This table holds the Young's modulus, elastic constant C12 and Debye temperature for 11 crystals of space group P4/nmm. None of it is measured: the numbers were computed with PBEsol, using VASP 6.6.1. Unlike the other columns, the mean atomic mass is simply worked out from the formula.

```
crystal  mean atomic mass (u)  Young's modulus (GPa)  C12 (GPa)  elastic Debye temperature (K)
InAuSb                    145                  33.35       78.0                            127
SrHCl                      41                  65.11       23.2                            332
ZrSiTe                     82                 133.07       54.1                            347
NaCuS                      40                  73.74       22.6                            350
ZrSiS                      50                 233.99       85.1                            562
KNaSe                      47                  27.99       14.7                            220
ZrTiAg                     82                 115.94      109.5                            306
ZrSiSe                     66                 200.07       72.4                            461
WMo                       140                 364.92      196.7                            408
HfTaC2                     96                 531.55      209.2                            582
LiBeSb                     46                  58.51        7.8                            294
```

The elastic constant C12 and the Young's modulus mostly rise together here, with a few crystals out of step. An exception to watch for is InAuSb. Its elastic constant C12 of 78.0 GPa is above the 22.6 GPa of NaCuS, and still its Young's modulus (33.35 GPa) is lower than that of NaCuS (73.74 GPa).